We calculate the elastic constant C12, elastic constant C13, volume per atom and elastic constant C44 of 12 crystals that contain magnesium with SevenNet-0, running SevenNet, and collect the results in this table.

```
crystal,structure,C12 (GPa),C13 (GPa),volume per atom (Å³),C44 (GPa)
Mg2Zn3O5,R3m,94.0,77.3,12.36,36
MgZn2Cd3O6,P3m1,82.7,82.7,14.60,20
Mg3Te2Se,I-4m2,21.3,32.0,31.71,18
Mg2SiSnO6,R3,136.8,76.0,10.37,62
MgZnS2,P4/mmm,33.8,59.6,17.31,47
MgPd2Pt5,I4/mmm,170.6,167.6,15.66,65
MgInBi,P4/nmm,21.4,18.0,29.75,0
Mg4Zn4Se3S5,R3m,43.7,36.1,22.97,19
Mg2HfSnO6,R3,114.2,101.3,11.64,83
MgIn2SnO6,P-6m2,150.7,88.3,13.10,55
MgAuPt4,P-6,158.1,153.9,16.13,28
MgZn5Te6,R3,33.7,28.2,30.37,13
```

At 31.71 Å³, the volume per atom of Mg3Te2Se is the largest in the table. Mg2SiSnO6 sits at the other end with 10.37 Å³. In most cases, a crystal whose volume per atom is larger has a lower elastic constant C44.

MgZnS2 breaks the pattern relative to MgZn2Cd3O6. Its volume per atom is larger (17.31 Å³ against 14.60 Å³), while its elastic constant C44 is higher (47 GPa against 20 GPa). Averaged over the 5 crystals that contain oxygen, the volume per atom comes to 12.41 Å³. The other crystals give a mean of 23.41 Å³.